This table collects calculated band gap and net spin moment per atom for 7 crystals that contain sulfur. The method throughout is HSE03, and the program is VASP. Before these calculations, the structures had been relaxed with another method, PBEsol. The mean atomic mass listed here follows from the formula alone and is not an output of the calculations.

| crystal | band gap (eV) | net moment per atom (μB) | mean atomic mass (u) |
|---|---|---|---|
| NaCrS2 (P-3m1) | 2.159 | 0.8 | 34.8 |
| MnS (Cmc2_1) | 3.257 | 0.0 | 43.5 |
| FeCu2SnS4 (Fmm2) | 1.004 | 0.0 | 53.7 |
| MnCdS2 (P3m1) | 1.809 | 1.2 | 57.9 |
| SmS (rock salt) | 0.000 | 3.0 | 91.2 |
| Eu2TeS (P4/mmm) | 0.000 | 3.5 | 115.9 |
| Eu4Te2SeS (P4/mmm) | 0.000 | 3.5 | 121.8 |

Broadly, the mean atomic mass moves against the band gap: a larger band gap mostly goes with a lower mean atomic mass. One exception is MnS. Its band gap is larger than that of NaCrS2 (3.257 eV against 2.159 eV), yet its mean atomic mass is higher (43.5 u against 34.8 u).